Calculations with PBE in VASP 6.6.1 supplied the volume per atom and density shown here for 9 crystals that contain gallium.

```
crystal              volume per atom (Å³)  density (g/cm³)
Al3Ga2As2P3 (Cm)                     21.9            3.509
Al2GaIn3AsP5 (Cm)                    23.9            4.040
Ga2AsP (R3m)                         22.3            4.572
Ga7As6P (R3m)                        23.3            4.928
Ga4SbN3 (P-43m)                      15.6            5.878
Sc2Ta2Al3GaSi4 (C2)                  16.6            5.961
GaSb3N4 (P-43m)                      17.1            5.968
GaInN2 (P6_3mc)                      13.1            6.736
CrGa2Fe (P4/mmm)                     13.3            7.720
```

In general, a higher density goes with a smaller volume per atom in this table. Ga7As6P and Al3Ga2As2P3 run against this tendency: Ga7As6P has the higher density of the two (4.928 g/cm³ against 3.509 g/cm³), yet its volume per atom is larger (23.3 Å³ against 21.9 Å³). The higher density of Ga7As6P comes from its heavier atoms, 69 u on average against 46 u for Al3Ga2As2P3. Density is mean atomic mass over volume per atom, and the mass difference outweighs the larger volume per atom of Ga7As6P. The 4 crystals that contain phosphorus have a mean density of 4.262 g/cm³, the others one of 6.453 g/cm³. Among all entries, CrGa2Fe shows the highest density (7.720 g/cm³) and Al3Ga2As2P3 the lowest (3.509 g/cm³).